### Data: formation energy and volume per atom of crystals that contain sulfur

For each of 11 crystals that contain sulfur, the table gives formation energy and volume per atom. These are PBE+D3(BJ) results obtained with GPAW 26.7.0.

| crystal | formation energy (eV/atom) | volume per atom (Å³) |
|---|---|---|
| HfSiS (P4/nmm) | -1.321 | 16.3 |
| W2SeS3 (P-6m2) | -0.857 | 18.0 |
| HfReSeS3 (P3m1) | -0.811 | 19.9 |
| Mo4Se5S3 (P3m1) | -0.800 | 18.8 |
| Zn3In2S6 (P3m1) | -0.730 | 21.3 |
| ScAuTeS (R3m) | -0.722 | 26.0 |
| BiSbS2Br2 (Pmn2_1) | -0.692 | 26.4 |
| TaReTe2S2 (P-6m2) | -0.546 | 20.0 |
| GeSnS4 (I4_1/a) | -0.430 | 23.7 |
| Ga3Te2S (C2/m) | -0.422 | 27.5 |
| AlAuSeS (P3m1) | -0.370 | 23.3 |

The highest formation energy belongs to AlAuSeS, at -0.370 eV/atom. The lowest belongs to HfSiS, at -1.321 eV/atom. Volume per atom and formation energy tend to rise together: where volume per atom is larger, formation energy is mostly higher. Against the tendency: volume per atom 26.4 Å³ for BiSbS2Br2 and 23.3 Å³ for AlAuSeS, formation energy -0.692 eV/atom and -0.370 eV/atom. The formation energy of BiSbS2Br2 is thus lower despite its larger volume per atom.

These calculations do not show whether all of these crystals can be made. Some exist only on paper.